**Calculated net spin moment per atom, density of states near the Fermi level and degree of spin polarisation near the Fermi level of crystals that contain cobalt**

The following entries cover 20 crystals that contain cobalt. Their net spin moment per atom, density of states near the Fermi level and degree of spin polarisation near the Fermi level are calculated values, obtained with LDA in CP2K. The crystal structures had previously been relaxed with PBEsol. The mean atomic mass is not a calculated result but follows directly from the formula.

| crystal | mean atomic mass (u) | net moment per atom (μB) | DOS within 0.2 eV of the Fermi level (states/eV per atom) | degree of spin polarisation (%) |
|---|---|---|---|---|
| Fe4Co (I4/m) | 56.46 | 2.4 | 0.55 | 0.28 |
| Mn3GaCo3Ge (P4mm) | 60.50 | 1.3 | 0.93 | 4.68 |
| Co3Ge2S2 (R-3m) | 55.17 | 0.1 | 0.64 | 14.50 |
| Co3Sn2SeS (R3m) | 75.04 | 0.1 | 0.62 | 20.94 |
| CoNiB (Fmmm) | 42.81 | 0.2 | 0.82 | 24.92 |
| Co4N (P-43m) | 49.95 | 0.8 | 1.13 | 29.31 |
| Fe2CoCuB4 (Imm2) | 34.68 | 0.2 | 0.51 | 42.38 |
| Fe2Co (Fmmm) | 56.87 | 2.3 | 0.65 | 43.30 |
| Co3Ge2 (P-6m2) | 64.41 | 0.4 | 1.04 | 43.43 |
| Co2B (I4/mcm) | 42.89 | 0.7 | 1.06 | 52.29 |
| AlCo2 (P-3m1) | 48.28 | 0.7 | 1.08 | 53.11 |
| AlFeCoNi (P4mm) | 50.11 | 1.1 | 0.87 | 58.50 |
| Co3Si (P6_3/mmc) | 51.22 | 0.7 | 1.42 | 62.12 |
| MnAlCo2 (Heusler) | 49.95 | 1.0 | 0.56 | 67.25 |
| Co2CuAg3 (P2/m) | 84.17 | 0.6 | 0.90 | 68.18 |
| Co3Ag (Pmmm) | 71.17 | 1.3 | 1.09 | 71.84 |
| Mn2GaCo4Ge (R-3m) | 61.00 | 1.1 | 0.43 | 77.89 |
| MnCoO3 (R-3) | 32.37 | 1.2 | 0.68 | 81.91 |
| CrGaCo2 (Heusler) | 59.90 | 0.8 | 1.08 | 92.20 |
| CrAlCo2 (Heusler) | 49.21 | 0.8 | 1.03 | 98.43 |

With a degree of spin polarisation near the Fermi level of 43.30 %, Fe2Co nearly matches Co3Ge2 (43.43 %). Its net spin moment per atom of 2.3 μB, however, is clearly different from the 0.4 μB of Co3Ge2. The degree of spin polarisation near the Fermi level and the net spin moment per atom show no clear relation in this table.